Table of formation energy and elastic constant C12 for crystals of space group P3m1

Listed below are 13 crystals of space group P3m1. Their formation energy and elastic constant C12 were calculated in MACE with MACE-MPA-0. Unlike the other columns, mean atomic mass follows directly from the formula.

| crystal | mean atomic mass (u) | formation energy (eV/atom) | C12 (GPa) |
|---|---|---|---|
| GaInBi2 | 151 | 0.03 | 27.38 |
| AlGaBi2 | 129 | 0.04 | 35.02 |
| AlAuSe2 | 95 | -0.35 | 37.01 |
| Zn4Hg4TeSe3S4 | 97 | -0.42 | 37.89 |
| Zn8TeSe3S4 | 63 | -0.71 | 44.14 |
| NbGaGeC | 62 | 0.22 | 68.54 |
| ZrMoN | 67 | -0.70 | 115.03 |
| ScInB4N6 | 24 | -0.48 | 116.40 |
| YScGaN3 | 41 | -1.18 | 122.71 |
| Fe2NiCu | 58 | 0.09 | 129.20 |
| TiVCrN3 | 32 | -1.11 | 162.33 |
| TiCrMoN3 | 40 | -0.82 | 168.92 |
| TiVMo2N4 | 43 | -0.83 | 234.87 |

Mostly, a crystal with a higher elastic constant C12 has a lower mean atomic mass. An exception is TiVMo2N4: its elastic constant C12 is higher than that of ScInB4N6 (234.87 GPa against 116.40 GPa), yet its mean atomic mass is higher (43 u against 24 u). Elastic constant C12 ranges from 27.38 GPa for GaInBi2 to 234.87 GPa for TiVMo2N4.